This table covers Drude plasma energy and mean nearest-neighbour distance for 8 crystals that contain magnesium. The numbers come from calculations. They were run in VASP with LDA. The mean atomic mass is known from the formula alone. The calculations do not produce it.

| crystal | structure | Drude plasma energy (eV) | mean atomic mass (u) | mean nearest-neighbour distance (Å) |
|---|---|---|---|---|
| LaMg | CsCl type | 4.1 | 82 | 3.34 |
| YMg | CsCl type | 3.6 | 57 | 3.21 |
| MgSc | CsCl type | 4.2 | 35 | 3.04 |
| Mg2Sb | antifluorite | 6.5 | 57 | 2.94 |
| Mg2Cd | antifluorite | 7.3 | 54 | 2.85 |
| Mg2Zn | antifluorite | 7.5 | 38 | 2.73 |
| MgRh | CsCl type | 7.1 | 64 | 2.64 |
| MgB2 | P6/mmm | 7.2 | 15 | 1.99 |

Among these crystals, Mg2Zn has the highest Drude plasma energy. YMg has the lowest one. A higher Drude plasma energy mostly goes with a smaller mean nearest-neighbour distance. The link is not strict. Mg2Cd and MgRh break this trend. Mg2Cd has the higher Drude plasma energy of the two, 7.3 eV against 7.1 eV. Yet its mean nearest-neighbour distance is larger: 2.85 Å against 2.64 Å. A further exception follows. For Mg2Zn, the Drude plasma energy is 7.5 eV. For MgB2, it is 7.2 eV. So Mg2Zn has the higher Drude plasma energy. But the mean nearest-neighbour distance of Mg2Zn is larger, at 2.73 Å against 1.99 Å for MgB2. MgRh and MgB2 are close in Drude plasma energy, with 7.1 eV and 7.2 eV. They differ clearly in mean nearest-neighbour distance. The values are 2.64 Å and 1.99 Å.